## Worked example with crystals that contain magnesium: band gap and effective hole mass

Below you will find 11 crystals that contain magnesium. Their band gap and effective hole mass were calculated with PBE, and GPAW was the program used. As a preparation step, all crystal structures were relaxed with PBEsol. Only the mean atomic mass is not calculated here. It is simply derived from the formula of each crystal.

\begin{tabular}{lrrrr}
\hline
crystal & structure & band gap (eV) & mean atomic mass (u) & hole mass (mₑ) \\
\hline
Mg5HgTeSe4S & Cm & 1.5 & 66.5 & 0.43 \\
MgZnGa4O8 & F-43m & 2.9 & 35.5 & 2.37 \\
BaSr3Mg2P3Cl3 & Cm & 0.6 & 54.0 & 1.08 \\
Mg5ZnSe6 & Cmmm & 0.7 & 55.1 & 0.49 \\
MgCd2Se3 & Imm2 & 1.2 & 81.0 & 0.32 \\
MgZnHg2Te4 & Pmm2 & 0.4 & 125.2 & 0.11 \\
MgPbSe2 & R-3m & 0.7 & 97.4 & 0.26 \\
MgS & rock salt & 2.8 & 28.2 & 0.52 \\
MgZnGe2O6 & R3 & 3.0 & 33.1 & 2.25 \\
MgCdGe2O6 & R3 & 2.5 & 37.8 & 2.21 \\
Mg6Te4SeS & C2/m & 0.4 & 63.9 & 0.47 \\
\hline
\end{tabular}

If we average separately, the 3 crystals that contain oxygen reach a mean band gap of 2.8 eV, and the rest reach 1.0 eV. Next, compare band gap and mean atomic mass. In this table, a larger band gap usually goes along with a lower mean atomic mass. Exceptions do occur, such as Mg5HgTeSe4S compared with BaSr3Mg2P3Cl3. With 1.5 eV against 0.6 eV, Mg5HgTeSe4S has the larger band gap, but its mean atomic mass (66.5 u) is higher than that of BaSr3Mg2P3Cl3 (54.0 u). Likewise, comparing MgPbSe2 and Mg6Te4SeS shows that the tendency does not always hold. The band gap is larger for MgPbSe2 (0.7 eV) than for Mg6Te4SeS (0.4 eV), but the mean atomic mass is higher for MgPbSe2 (97.4 u) than for Mg6Te4SeS (63.9 u).